## Computed maximum atomic spin moment, change in volume per atom, distance to the site's neighbours and density of states near the Fermi level across antimony-doped crystals

This table gathers calculated values of maximum atomic spin moment, change in volume per atom, distance to the site's neighbours and density of states near the Fermi level for 6 antimony-doped crystals. The calculations used PBE+D3(BJ) and were run in the unnamed plane-wave code.

| crystal | crystal structure | defect | max. spin moment of an atom (μB) | change in volume (%) | mean distance to neighbours (Å) | DOS within 0.4 eV of the Fermi level (states/eV per atom) |
|---|---|---|---|---|---|---|
| VWS4 | P-6m2 | Sb-doped, cell of 24 atoms | 0.604 | 4.188 | 2.54 | 0.4 |
| VSnS4 | P2/m | Sb-doped, cell of 24 atoms | 0.850 | 0.381 | 2.57 | 0.5 |
| VWSe2S2 | P3m1 | Sb-doped, cell of 24 atoms | 0.619 | 4.090 | 2.62 | 0.5 |
| VSe2 | CdI2 type | Sb-doped, +1.5% biaxial strain in the (0001) plane, cell of 24 atoms | 0.912 | -0.320 | 2.74 | 0.7 |
| VMoS4 | P-6m2 | Sb-doped, cell of 24 atoms | 0.492 | 0.389 | 2.79 | 0.5 |
| Ti2VSe2S4 | P3m1 | Sb-doped, cell of 36 atoms | 0.963 | 0.157 | 2.87 | 0.5 |

The change in volume per atom and the density of states near the Fermi level broadly move in opposite directions: where the change in volume per atom is larger, the density of states near the Fermi level is mostly lower. The change in volume per atom ranges from -0.320 % for Sb-doped VSe2 to 4.188 % for Sb-doped VWS4.